# Results: refractive index at 589 nm, median optical transition energy and onset of strong absorption of crystals of four elements

For 10 crystals of four elements, the refractive index at 589 nm, median optical transition energy and onset of strong absorption were computed with r2SCAN (shifted to the HSE06 gap) using VASP 6.6.1, and the results are collected in the following table.

```
crystal             refractive index at 589 nm  median optical transition energy (eV)  onset of absorption above 10 per μm (eV)
BaHfP2O8 (P-3m1)                           1.7                                 13.301                                       7.1
BaHfN2O8 (P-3m1)                           1.8                                 11.927                                       6.3
Sr2SiGeO6 (Pmma)                           1.9                                 12.593                                       6.7
Y2TaNbO8 (P2)                              2.1                                 10.195                                       5.9
CuCSN (P6_3mc)                             2.2                                  6.745                                       4.2
ScInC3N6 (Cm)                              2.3                                  7.496                                       3.7
Li2TaBiO6 (R3)                             2.3                                  7.524                                       3.6
CdCu2SiSe4 (I-42m)                         3.0                                  5.618                                       2.7
ZnBeSi2As4 (I-42m)                         3.5                                  4.996                                       2.6
Sc2In2As3F3 (C2)                           3.8                                  3.518                                       1.8
```

The onsets of strong absorption range from 1.8 eV for Sc2In2As3F3 to 7.1 eV for BaHfP2O8. When the crystals are compared in pairs, the one with the higher onset of strong absorption usually has the lower refractive index at 589 nm. Compare Sr2SiGeO6 and BaHfN2O8: the onset of strong absorption is higher for Sr2SiGeO6 (6.7 eV against 6.3 eV), whereas the refractive index at 589 nm of Sr2SiGeO6 is higher (1.9 against 1.8). This does not follow the tendency. The mean onset of strong absorption is 5.9 eV among the 5 crystals that contain oxygen and 3.0 eV among those that do not.